# Computed Fermi velocity and density of states near the Fermi level for crystals that contain sulfur

For 10 crystals that contain sulfur, the Fermi velocity and density of states near the Fermi level come from calculations with PBE in VASP. The table collects them. These calculations start from structures relaxed with a different method, PBEsol. The mean atomic mass is not a result of the calculations. It follows from the formula.

```
crystal  structure  mean Fermi velocity (×10⁵ m/s)  mean atomic mass (u)  DOS within 0.2 eV of the Fermi level (states/eV per atom)
KVS2           R3m                           0.750                  38.5                                                       1.05
NaS      rock salt                           2.074                  27.5                                                       1.82
InCuSeS       P3m1                           2.679                  72.3                                                       0.17
TiS      NiAs type                           2.741                  40.0                                                       0.56
CdCuS2        P3m1                           3.572                  60.0                                                       0.54
NaS      CsCl type                           5.091                  27.5                                                       0.87
Zr2SN         R-3m                           5.673                  57.1                                                       0.39
Ta2CS         R-3m                           5.675                 101.5                                                       0.33
InS      NiAs type                           6.700                  73.4                                                       0.33
Hg2TeS      P4/mmm                           6.868                 140.2                                                       0.45
```

At the top of the range in Fermi velocity is Hg2TeS, with 6.868 ×10⁵ m/s. At the bottom is KVS2, with 0.750 ×10⁵ m/s. As a tendency, the mean atomic mass is higher in crystals whose Fermi velocity is higher. NaS (CsCl type) and InCuSeS break the tendency. With 5.091 ×10⁵ m/s, NaS (CsCl type) has a higher Fermi velocity than InCuSeS, which has 2.679 ×10⁵ m/s. Yet the mean atomic mass of NaS (CsCl type), 27.5 u, is lower than that of InCuSeS, 72.3 u.